**Point defects in crystals that contain gallium, calculated distance to the site's neighbours and substitution energy**

Below are calculated values of the distance to the site's neighbours and substitution energy for 10 point defects in crystals that contain gallium. The method throughout was PBE, run in GPAW.

| crystal | crystal structure | defect | mean distance to neighbours (Å) | substitution energy (eV) |
|---|---|---|---|---|
| GaP | zinc blende | Si-doped, cell of 32 atoms | 2.4064 | 1.765 |
| GaAs | zinc blende | Fe-doped, cell of 32 atoms | 2.4081 | 1.778 |
| Ga2NiS4 | – | In-doped, sheet, cell of 28 atoms | 2.4698 | 0.486 |
| GaS | – | In-doped, sheet, cell of 36 atoms | 2.5473 | 0.333 |
| GaSe | – | Ge-doped, sheet, cell of 36 atoms | 2.5694 | 1.568 |
| GaCuSe2 | I-42d | Ge-doped, cell of 32 atoms | 2.5788 | 1.382 |
| GaInCu2Se4 | I-4 | Cd-doped, cell of 32 atoms | 2.6429 | 0.451 |
| Na2LiGaAs2 | Cmce | Ge-doped, cell of 24 atoms | 2.6593 | 1.550 |
| Ga3SbAs2 | I-4m2 | In-doped, cell of 30 atoms | 2.6640 | 0.173 |
| CsKGaAgF6 | F-43m | Rb-doped, cell of 40 atoms | 3.0888 | -0.083 |

On the whole, crystals with a higher substitution energy have a smaller distance to the site's neighbours. The tendency is not without exceptions. Compare Ge-doped Na2LiGaAs2 and In-doped GaS. Although Ge-doped Na2LiGaAs2 has the higher substitution energy (1.550 eV, with 0.333 eV for In-doped GaS), its distance to the site's neighbours is larger, at 2.6593 Å against 2.5473 Å. The highest substitution energy in the table belongs to Fe-doped GaAs (1.778 eV), and the lowest to Rb-doped CsKGaAgF6 (-0.083 eV).

All defects are taken as neutral. Defect energies refer to exchange of atoms with the pure elements.